Calculated density and volume per atom: crystals that contain oxygen

Here we have 9 crystals that contain oxygen, and for each one the table lists the density and volume per atom, all calculated with PET-OMat-S in UPET 0.3.1.

| crystal | structure | density (g/cm³) | volume per atom (Å³) |
|---|---|---|---|
| Zr3HfO8 | P-4m2 | 6.99 | 11.48 |
| Sr2TiMoO6 | I4/m | 5.41 | 12.75 |
| TiGeO4 | R-3m | 2.21 | 23.10 |
| LiInW2O8 | C2/c | 7.04 | 12.13 |
| Ti2Pb4Sb2O13 | Imm2 | 7.77 | 14.00 |
| MgCdHgO3 | Cmc2_1 | 6.77 | 15.76 |
| RuWMoO9 | P4mm | 5.25 | 13.83 |
| AlGaO3 | R32 | 5.10 | 9.42 |
| W3MoO12 | Cm | 6.06 | 14.37 |

Nothing in the table has a density above that of Ti2Pb4Sb2O13, 7.77 g/cm³, or below that of TiGeO4, 2.21 g/cm³. There is no obvious connection in this table between the density of a crystal and its volume per atom. Density is the mean atomic mass divided by the volume per atom. With the mass in u and the volume in Å³, multiply by 1.6605 to get g/cm³.